This table holds calculated values of effective electron mass and band gap for 8 crystals of space group Pm. The calculations used PBEsol and were run in VASP.

```
crystal        electron mass (mₑ)  band gap (eV)
Ga7BN8                       0.22            2.2
Si8GeSnC10                   0.32            0.9
Al5Ga2In3As10                0.05            0.5
AlIn3O6                      0.16            0.6
BaTi2PbO6                    0.81            1.9
Mg3CoO4                      0.41            0.7
TaNbP2O10                    2.66            2.2
In6AsP5                      0.03            0.4
```

In most pairs of crystals, the one with the larger band gap also has the larger effective electron mass. An exception appears between Ga7BN8 (band gap 2.2 eV, effective electron mass 0.22 mₑ) and Mg3CoO4 (band gap 0.7 eV, effective electron mass 0.41 mₑ). The band gap is larger for Ga7BN8, but its effective electron mass is smaller. The 3 crystals that contain indium have a mean band gap of 0.5 eV, the others one of 1.6 eV.